### Data on films that contain tantalum: density of states near the Fermi level, work function and mean nearest-neighbour distance

For 8 films that contain tantalum, the density of states near the Fermi level, work function and mean nearest-neighbour distance given here were obtained from PBE calculations carried out with Quantum ESPRESSO.

| crystal | crystal structure | film | DOS within 0.2 eV of the Fermi level (states/eV per atom) | work function (eV) | mean nearest-neighbour distance (Å) |
|---|---|---|---|---|---|
| TaCo3(0001) | R-3m | 4.2 Å | 1.9 | 4.743 | 2.4398 |
| TaAlRu2(110) | P4/mmm | 6.6 Å | 0.8 | 4.661 | 2.6123 |
| Ta3Mo2N5(11-20) | – | 7 Å, Mo at the surface | 0.7 | 4.469 | 2.1381 |
| Ta2VC3(001) | Immm | 4.7 Å | 0.8 | 4.211 | 2.1373 |
| TaNb2N3(10-10) | P-62m | 13.4 Å | 0.4 | 3.976 | 2.1471 |
| Ti2Ta3C5(001) | – | 11 Å, Ti at the surface | 0.4 | 3.928 | 2.1557 |
| TaC(001) | – | 13 Å, Ta at the surface | 0.3 | 3.626 | 2.1815 |
| ZrTaCN(11-20) | R3m | 8.0 Å | 0.4 | 3.349 | 2.1356 |

There is a general tendency for the density of states near the Fermi level to be higher in crystals whose work function is larger. The tendency does not hold for every pair. Ta3Mo2N5(11-20) has the larger work function (4.469 eV against 4.211 eV for Ta2VC3(001)), yet its density of states near the Fermi level of 0.7 states/eV per atom is lower than that of Ta2VC3(001), at 0.8 states/eV per atom. The work function is largest for TaCo3(0001), at 4.743 eV, and smallest for ZrTaCN(11-20), at 3.349 eV. Among the 4 crystals that contain carbon, the work function averages 3.779 eV, whereas the others give a mean of 4.462 eV.